For 13 crystals of space group P6_3 that contain sulfur, the formation energy, lattice parameter c and volume per atom were calculated with PBE+U using VASP, and the results are given in the following table. No calculation was needed for the mean atomic mass, which was derived from the formula of each crystal.

| crystal | formation energy (eV/atom) | c (Å) | volume per atom (Å³) | mean atomic mass (u) |
|---|---|---|---|---|
| Gd3CuSnS7 | −1.702 | 6.288 | 22.12 | 73.20 |
| Gd3AlCdS7 | −1.858 | 6.299 | 22.01 | 69.63 |
| Gd3CuGeS7 | −1.721 | 5.848 | 21.13 | 69.36 |
| Gd3ZnGaS7 | −1.812 | 6.260 | 21.85 | 69.27 |
| Gd3GaFeS7 | −1.748 | 6.238 | 20.70 | 68.48 |
| Gd3MnGaS7 | −1.818 | 6.173 | 21.41 | 68.40 |
| NaGd3GeS7 | −1.790 | 5.878 | 21.51 | 65.98 |
| Gd3ZnAlS7 | −1.900 | 6.249 | 21.75 | 65.71 |
| Gd3CuSiS7 | −1.811 | 5.734 | 20.79 | 65.65 |
| Gd3MnAlS7 | −1.907 | 6.164 | 21.32 | 64.84 |
| LiGd3GeS7 | −1.853 | 5.893 | 21.00 | 64.64 |
| Gd3CrBeS7 | −1.869 | 6.042 | 20.47 | 63.10 |
| Gd3MgAlS7 | −2.037 | 6.197 | 21.56 | 62.29 |

Of the crystals in the table, Gd3CuSnS7 had the largest volume per atom, at 22.12 Å³, and Gd3CrBeS7 the smallest, at 20.47 Å³. The table showed a tendency for the volume per atom to be larger in crystals where the lattice parameter c was larger. This tendency did not hold for Gd3GaFeS7 and NaGd3GeS7. Although Gd3GaFeS7 had the larger lattice parameter c (6.238 Å against 5.878 Å), its volume per atom of 20.70 Å³ was smaller than the 21.51 Å³ of NaGd3GeS7. Each step down the group in the series Gd3CuSiS7 20.79 Å³, Gd3CuGeS7 21.13 Å³, Gd3CuSnS7 22.12 Å³ brought an increase in the volume per atom.